Crystals of space group P3m1: Debye temperature and Poisson's ratio

The table holds calculated Debye temperature and Poisson's ratio. It covers 9 crystals of space group P3m1. The calculations used SevenNet-l3i5 in SevenNet.

```json
[
  {"crystal": "ZnCd2HgTe4", "elastic Debye temperature (K)": 148.73, "Poisson's ratio": 0.34},
  {"crystal": "Zn2CdHg3S6", "elastic Debye temperature (K)": 192.20, "Poisson's ratio": 0.36},
  {"crystal": "Ga2SbAs", "elastic Debye temperature (K)": 229.01, "Poisson's ratio": 0.29},
  {"crystal": "ZnCuS2", "elastic Debye temperature (K)": 267.97, "Poisson's ratio": 0.38},
  {"crystal": "Si5Ge6Sn", "elastic Debye temperature (K)": 313.16, "Poisson's ratio": 0.31},
  {"crystal": "NbWC", "elastic Debye temperature (K)": 347.72, "Poisson's ratio": 0.35},
  {"crystal": "HfNbCrN3", "elastic Debye temperature (K)": 356.36, "Poisson's ratio": 0.38},
  {"crystal": "Cr2WMoN4", "elastic Debye temperature (K)": 495.94, "Poisson's ratio": 0.37},
  {"crystal": "TiV4CN4", "elastic Debye temperature (K)": 817.61, "Poisson's ratio": 0.30}
]
```

The Debye temperature ranges from 148.73 K for ZnCd2HgTe4 to 817.61 K for TiV4CN4. In this table the Debye temperature and the Poisson's ratio show no clear relation.